This section reports the minimum direct gaps of 6 crystals of space group P-6m2 that contain sulfur. The values were calculated with GPAW 26.7.0, using HSE06@PBE. All structures were relaxed beforehand with r2SCAN+D3(BJ), and these geometries were kept for the present calculations. The column of mean atomic mass is given for reference and follows from the formula alone.

```
crystal   minimum direct gap (eV)  mean atomic mass (u)
GaTlS2                      1.105                 84.56
WMoSe2S2                    1.098                 83.64
Mo2Se3S                     1.096                 76.81
GaInS2                      1.911                 62.17
MoSnS4                      1.572                 57.15
GaS                         2.658                 50.89
```

The minimum direct gaps range from 1.096 eV for Mo2Se3S to 2.658 eV for GaS. An inverse relation between mean atomic mass and minimum direct gap is observed: a higher mean atomic mass mostly goes with a smaller minimum direct gap.

This does not hold for GaTlS2 compared with Mo2Se3S. With a higher mean atomic mass, 84.56 u versus 76.81 u, GaTlS2 nonetheless has a larger minimum direct gap, 1.105 eV versus 1.096 eV. The 3 crystals that contain molybdenum have a mean minimum direct gap of 1.255 eV, against 1.891 eV for the rest.